Calculated Poisson's ratio and elastic constant C33 for crystals that contain rubidium

For 20 crystals that contain rubidium, we compute the Poisson's ratio and elastic constant C33 with PBEsol, using Quantum ESPRESSO 7.5, and collect the results in the table below.

```
crystal,structure,Poisson's ratio,C33 (GPa)
RbTlO2,R-3m,0.3366,133
Rb2KTaO8,I-42m,0.3187,42
RbCu4S3,P4/mmm,0.3122,71
Rb2HgO2,I4/mmm,0.3039,80
Rb3VO8,I-42m,0.3038,48
Rb3TaO8,I-42m,0.3034,43
CsRbTiF6,P3m1,0.3008,29
Rb3BrCl2,P-3m1,0.2830,22
RbLaO2,R-3m,0.2812,102
Rb2MgF4,I4/mmm,0.2808,74
RbSr2AsI2,P-6m2,0.2633,47
RbLaS2,R-3m,0.2611,61
RbBiS2,R-3m,0.2610,69
RbLaSe2,R-3m,0.2595,53
CsRbBr2O6,R3m,0.2478,23
RbScSe2,R-3m,0.2450,84
RbLiS,P4/nmm,0.2432,39
RbYS2,R-3m,0.2430,83
RbScS2,R-3m,0.2420,104
CsRbH2,P4/mmm,0.2009,47
```

We find no clear connection between the elastic constant C33 and the Poisson's ratio of these crystals. Taking the 7 crystals that contain oxygen as one group, we obtain a mean Poisson's ratio of 0.2993. The other crystals give 0.2612.